# Table of bulk modulus, formation energy and mean nearest-neighbour distance for crystals that contain strontium

The calculations used PBEsol as implemented in the unnamed plane-wave code. They were carried out for 17 crystals that contain strontium. The table gives the resulting bulk modulus, formation energy and mean nearest-neighbour distance.

| crystal | structure | bulk modulus (GPa) | formation energy (eV/atom) | mean nearest-neighbour distance (Å) |
|---|---|---|---|---|
| Sr3Ca4La | Im-3m | 17.28 | 0.07 | 3.8219 |
| SrNiCl6 | R-3m | 17.90 | −1.20 | 2.3117 |
| SrCa4La3 | Im-3m | 22.53 | 0.12 | 3.7034 |
| BaNa4SrCd2Sb4 | Pm | 30.87 | −0.62 | 3.0918 |
| Sr2MgSb2 | Cmc2_1 | 33.17 | −0.94 | 3.0289 |
| BaNa3Sr2P3 | Amm2 | 39.12 | −0.82 | 2.9958 |
| SrYbMg4Sb4 | P2/m | 42.38 | −0.72 | 2.9182 |
| Ba2SrS3 | Immm | 48.17 | −2.16 | 3.0685 |
| Sr6GeSnO2 | Pmma | 49.80 | −1.52 | 2.7216 |
| BaSrCu2S2F2 | P4mm | 72.59 | −2.11 | 2.4291 |
| SrCuAuGe2 | I-4m2 | 82.00 | −0.46 | 2.6917 |
| Sr3P2O8 | R-3m | 94.51 | −2.99 | 1.7596 |
| Sr3VO4 | Pm-3m | 107.28 | −2.30 | 2.4682 |
| SrZnAu5 | I-4m2 | 112.88 | −0.41 | 2.7825 |
| SrCaHfTiO6 | Pmm2 | 132.99 | −3.28 | 2.0301 |
| Sr2HfTiO6 | Amm2 | 146.62 | −3.30 | 2.0624 |
| Sr2NbAlO6 | P4/mmm | 176.79 | −3.05 | 2.0765 |

Where the mean nearest-neighbour distance is larger, the bulk modulus is mostly lower. Compare Ba2SrS3 with SrNiCl6. Ba2SrS3 has the larger mean nearest-neighbour distance of the two, 3.0685 Å against 2.3117 Å. Its bulk modulus is still higher, 48.17 GPa against 17.90 GPa. This pair is an exception. No crystal in the table exceeds the bulk modulus of Sr2NbAlO6, which is 176.79 GPa. None falls below that of Sr3Ca4La, which is 17.28 GPa. Whether all of these crystals can be made is not settled by calculations of this kind. Some are known only on paper.